Calculated elastic constant C13, elastic constant C12 and maximum zone-centre phonon frequency without LO shift of crystals of three elements

The following values are calculated, not measured: elastic constant C13, elastic constant C12 and maximum zone-centre phonon frequency without LO shift for 8 crystals of three elements, obtained with PET-OMat-S in UPET 0.3.1.

| crystal | C13 (GPa) | C12 (GPa) | max. phonon at Γ, no LO shift (cm⁻¹) |
|---|---|---|---|
| TiPtN2 (R-3m) | 164.5 | 243.4 | 435.88 |
| Mn6SiGe (P4/mmm) | 116.6 | 131.6 | 344.88 |
| Hf2TaC3 (P-3m1) | 145.4 | 126.2 | 650.10 |
| InCuAu2 (P4/mmm) | 95.5 | 84.0 | 147.34 |
| CoAg2Sn (P4/nmm) | 82.7 | 75.8 | 213.84 |
| Li6SeC (P-6m2) | 1.6 | 43.4 | 559.81 |
| ZnHgS2 (P6_3mc) | 38.6 | 42.5 | 312.15 |
| CsTi2P2 (I4/mmm) | 8.5 | 39.3 | 382.39 |

Of the crystals listed, TiPtN2 has the highest elastic constant C13, at 164.5 GPa, while Li6SeC has the lowest, at 1.6 GPa. On the whole, the elastic constant C12 follows the elastic constant C13: where the elastic constant C13 is higher, the elastic constant C12 is usually higher too. This does not hold for Hf2TaC3 and Mn6SiGe. Although the elastic constant C13 of Hf2TaC3 is higher (145.4 GPa compared with 116.6 GPa), its elastic constant C12 is lower (126.2 GPa compared with 131.6 GPa).